**Crystals that contain silicon: band gaps**

The table lists the band gaps of 8 crystals that contain silicon, calculated with PBEsol in ABINIT. The crystal structures were relaxed beforehand with LDA. The formula alone determines the mean atomic mass given in the table. Remark: PBEsol usually underestimates band gaps compared with measurement.

| crystal | structure | mean atomic mass (u) | band gap (eV) |
|---|---|---|---|
| SiGeSn2 | Pmm2 | 85 | 0.000 |
| TiSi | zinc blende | 38 | 0.000 |
| TiSi | Cmmm | 38 | 0.000 |
| TiSi | Pnma | 38 | 0.000 |
| SiSnC3 | R3m | 37 | 0.230 |
| Mg2SiGeO6 | R3 | 25 | 4.929 |
| SiC | P6_3mc | 20 | 1.909 |
| SiO2 | P6_222 | 20 | 5.645 |

The mean band gap is 0.000 eV among the 3 crystals that contain titanium and 2.543 eV among the rest. On the whole, as band gap rises, mean atomic mass falls, with some departures. Mg2SiGeO6 and SiC do not fit. The band gap is larger for Mg2SiGeO6 (4.929 eV against 1.909 eV), while the mean atomic mass of Mg2SiGeO6 is higher (25 u against 20 u).